The table below lists 13 crystals of three elements with their band gap and mean nearest-neighbour distance. All values were calculated with optB88-vdW in SIESTA 5.4.2.

| crystal | band gap (eV) | mean nearest-neighbour distance (Å) |
|---|---|---|
| Y4PTe3 (Pm-3m) | 0.0 | 3.028 |
| ScTaO4 (Cmmm) | 2.4 | 2.009 |
| Cu4As2S (P4/mmm) | 0.0 | 2.471 |
| ZrHf3O8 (C2/m) | 3.6 | 2.097 |
| In5Sb4As (R3m) | 0.0 | 2.816 |
| NbAl2Ru3 (P-3m1) | 0.0 | 2.633 |
| Hg3TeS2 (P3m1) | 0.0 | 2.600 |
| TiTa2W3 (P2/m) | 0.0 | 2.764 |
| Al2GeSe (I-42d) | 1.3 | 2.499 |
| Hg4As2S (P4/mmm) | 0.0 | 2.767 |
| In3Ag2Sn (C2/m) | 0.0 | 3.094 |
| HfTiO4 (P2/c) | 2.8 | 1.961 |
| Zr3TiS8 (Amm2) | 0.5 | 2.515 |

Of all crystals here, HfTiO4 comes out with the smallest mean nearest-neighbour distance, 1.961 Å. At the other end is In3Ag2Sn, with 3.094 Å. In most cases, the crystal with the larger mean nearest-neighbour distance has the smaller band gap. An exception: Zr3TiS8 has a mean nearest-neighbour distance of 2.515 Å and Cu4As2S one of 2.471 Å, so the mean nearest-neighbour distance of Zr3TiS8 is larger. Even so, the band gap of Zr3TiS8 (0.5 eV) is larger than that of Cu4As2S (0.0 eV).